We now look at 13 films that contain silicon. Their band gap, ionisation energy and electron affinity, as given below, come from RPBE calculations carried out in GPAW. All structures had first been relaxed with PBE, and the calculations were then done on those structures.

```
crystal         crystal structure              film  band gap (eV)  ionisation energy (eV)  electron affinity (eV)
SnSiO4(010)                  Cmmm            13.0 Å            1.5                     7.1                   5.669
SiGeO4(100)                  P2_1             8.8 Å            1.5                     6.7                   5.191
SiCO4(110)                 C222_1            13.5 Å            3.1                     8.1                   4.929
SiO2(010)                      Cc             8.8 Å            1.8                     6.1                   4.283
Si2GeC(11-20)                P3m1             8.7 Å            0.2                     4.4                   4.232
SiSn(0001)                  P-6m2  21.1 Å, H-capped            0.3                     4.2                   3.939
SiGeN2O(100)                 P2_1             9.7 Å            2.8                     6.6                   3.784
Si3N4(0001)                P6_3/m             5.9 Å            2.2                     5.8                   3.589
ZrSiO4(001)                I4_1/a             8.0 Å            3.8                     7.3                   3.428
ZnSiN2(100)                Pna2_1             7.9 Å            2.0                     5.4                   3.426
TiSiC2(11-20)                P3m1             6.5 Å            0.8                     4.0                   3.237
SiGeSn2(11-20)                R3m   4.3 Å, H-capped            1.8                     4.8                   3.000
SiC(110)              zinc blende   9.3 Å, H-capped            2.1                     4.9                   2.841
```

For the band gap, the two extremes are ZrSiO4(001), at 3.8 eV, and Si2GeC(11-20), at 0.2 eV. Crystals with a higher ionisation energy mostly have a larger band gap as well, although this is a tendency rather than a strict rule. Not every pair follows this. Although SnSiO4(010) has a higher ionisation energy than SiC(110) (7.1 eV against 4.9 eV), its band gap is smaller (1.5 eV against 2.1 eV). The mean band gap is 2.4 eV among the 6 crystals that contain oxygen and 1.3 eV among the rest.